For 11 crystals of space group R3c I computed elastic constant C44 and mean nearest-neighbour distance at the SevenNet-0 level in SevenNet 0.13.0. The table gives the values.

| crystal | C44 (GPa) | mean nearest-neighbour distance (Å) |
|---|---|---|
| GaInS3 | 0.07 | 2.35 |
| GaInSe3 | 0.22 | 2.47 |
| GaInO3 | 49.15 | 1.99 |
| ZrCoO3 | 56.48 | 2.07 |
| ScInO3 | 60.54 | 2.10 |
| VIrO3 | 62.77 | 2.02 |
| CdSnO3 | 64.10 | 2.11 |
| HfZnO3 | 70.18 | 2.03 |
| CrFeO3 | 70.21 | 1.98 |
| LiTaO3 | 74.83 | 1.96 |
| ScAlO3 | 95.65 | 1.93 |

The largest value of elastic constant C44 in this set, 95.65 GPa, is that of ScAlO3. The smallest, 0.07 GPa, is that of GaInS3. The mean nearest-neighbour distance and the elastic constant C44 tend to move in opposite directions: a larger mean nearest-neighbour distance usually comes with a lower elastic constant C44. This does not hold for CdSnO3 and GaInO3. Although CdSnO3 has the larger mean nearest-neighbour distance (2.11 Å against 1.99 Å), its elastic constant C44 of 64.10 GPa is higher than that of GaInO3, 49.15 GPa. When only one element is replaced by the next heavier one in its group, the elastic constant C44 does not change in one direction: GaInO3 49.15 GPa, GaInS3 0.07 GPa, GaInSe3 0.22 GPa.